### Crystals of three elements, density and volume per atom from calculation

For 11 crystals of three elements, density and volume per atom were computed at the PET-OMAD-S level using UPET 0.3.1 and are summarized in the table. The mean atomic masses listed are formula-based values, not calculation results.

```
crystal,structure,density (g/cm³),mean atomic mass (u),volume per atom (Å³)
Hg3Te2Se,P-3m1,10.12,156,25.598
AgBiTe2,P4/mmm,8.33,143,28.522
SiGe5Sn4,Imm2,5.33,87,26.984
ZrRu3C,Pm-3m,10.18,81,13.254
ZnGeAs2,R3m,5.28,72,22.628
Ga3BAs4,P-43m,5.36,65,20.131
LaCo2Si2,I4/mmm,6.69,63,15.534
Al4CuRu,P4/mmm,4.63,45,16.295
MgZn2O3,P6_3mc,4.74,34,11.846
KAlO2,Fd-3m,2.53,25,16.103
BeSiN2,I-42d,3.24,16,8.339
```

Crystals with a larger volume per atom tend to have a higher mean atomic mass. Al4CuRu deviates from this trend: its volume per atom (16.295 Å³) exceeds that of ZrRu3C (13.254 Å³), yet its mean atomic mass (45 u) is lower than that of ZrRu3C (81 u). Among the listed crystals, volume per atom is largest for AgBiTe2 (28.522 Å³) and smallest for BeSiN2 (8.339 Å³).